## Computed surface energy, density of states near the Fermi level and work function of selected films with (110) faces

For 8 films with (110) faces, we calculated the surface energy, density of states near the Fermi level and work function with LDA, using VASP, and collect the results in the following table.

```
crystal       crystal structure    film  surface energy (J/m²)  DOS within 0.2 eV of the Fermi level (states/eV per atom)  work function (eV)
Au(110)                     fcc  22.9 Å                  1.441                                                      0.310                5.37
MnFe2Si(110)            Heusler   7.7 Å                  2.846                                                      0.983                5.12
NiSiAs(110)        half-Heusler   5.9 Å                  0.819                                                      0.402                5.10
VAlFeCo(110)              F-43m   7.9 Å                  2.635                                                      0.805                4.93
NbAlRu2(110)             P4/mmm   4.3 Å                  2.556                                                      0.911                4.81
TiAg(110)                P4/nmm   8.0 Å                  1.975                                                      1.145                4.28
LaNiSi(110)              I4_1md   7.3 Å                  1.380                                                      0.679                3.65
TiN(110)              rock salt   5.9 Å                  3.295                                                      0.474                3.61
```

Among the crystals in the table, Au(110) has the largest work function (5.37 eV) and TiN(110) has the smallest work function (3.61 eV). For these crystals, the work function and the density of states near the Fermi level appear to vary independently of each other. MnFe2Si(110) and NiSiAs(110) have nearly the same work function (5.12 eV and 5.10 eV), but their density of states near the Fermi level differs clearly: 0.983 states/eV per atom for MnFe2Si(110) and 0.402 states/eV per atom for NiSiAs(110).